### Crystals of space group P1 that contain fluorine: net spin moment per atom and band gap on the k-point mesh

For 14 crystals of space group P1 that contain fluorine, the net spin moment per atom and band gap on the k-point mesh were calculated with r2SCAN. The calculations were done in VASP 6.6.1. The table shows the results. The crystal structures had been relaxed with PBE+U before these calculations. A gap below 0.1 eV counts as zero. Unlike the other values, the mean atomic mass is not a result of the calculations. It is taken from the formula.

```json
[
  {"crystal": "Cs4CaCo3F12", "net moment per atom (μB)": 0.150, "gap on the k-point mesh (eV)": 1.8, "mean atomic mass (u)": 49},
  {"crystal": "Al2FeO4F", "net moment per atom (μB)": 0.208, "gap on the k-point mesh (eV)": 1.7, "mean atomic mass (u)": 24},
  {"crystal": "Co3Bi4O6F6", "net moment per atom (μB)": 0.158, "gap on the k-point mesh (eV)": 1.7, "mean atomic mass (u)": 64},
  {"crystal": "FeB2O4F", "net moment per atom (μB)": 0.208, "gap on the k-point mesh (eV)": 1.4, "mean atomic mass (u)": 20},
  {"crystal": "Na4VF7", "net moment per atom (μB)": 0.167, "gap on the k-point mesh (eV)": 1.2, "mean atomic mass (u)": 23},
  {"crystal": "FeCo2F9", "net moment per atom (μB)": 0.000, "gap on the k-point mesh (eV)": 1.1, "mean atomic mass (u)": 29},
  {"crystal": "NaSrCoF6", "net moment per atom (μB)": 0.444, "gap on the k-point mesh (eV)": 1.0, "mean atomic mass (u)": 32},
  {"crystal": "Li2MnAg3F8", "net moment per atom (μB)": 0.286, "gap on the k-point mesh (eV)": 0.9, "mean atomic mass (u)": 39},
  {"crystal": "TiV2Ag6F18", "net moment per atom (μB)": 0.074, "gap on the k-point mesh (eV)": 0.7, "mean atomic mass (u)": 42},
  {"crystal": "NaCrFeF6", "net moment per atom (μB)": 0.481, "gap on the k-point mesh (eV)": 0.6, "mean atomic mass (u)": 27},
  {"crystal": "Ca2V2O6F", "net moment per atom (μB)": 0.000, "gap on the k-point mesh (eV)": 0.4, "mean atomic mass (u)": 27},
  {"crystal": "NaNiAg2F6", "net moment per atom (μB)": 0.300, "gap on the k-point mesh (eV)": 0.0, "mean atomic mass (u)": 41},
  {"crystal": "V2Fe2O3F9", "net moment per atom (μB)": 0.058, "gap on the k-point mesh (eV)": 0.0, "mean atomic mass (u)": 27},
  {"crystal": "Hf2MnCu2F14", "net moment per atom (μB)": 0.356, "gap on the k-point mesh (eV)": 0.0, "mean atomic mass (u)": 42}
]
```

I could not find a clear trend between the net spin moment per atom and the band gap on the k-point mesh in this table. A mean band gap on the k-point mesh of 1.4 eV is found for the 4 crystals that contain cobalt. The remaining crystals give a mean of 0.7 eV.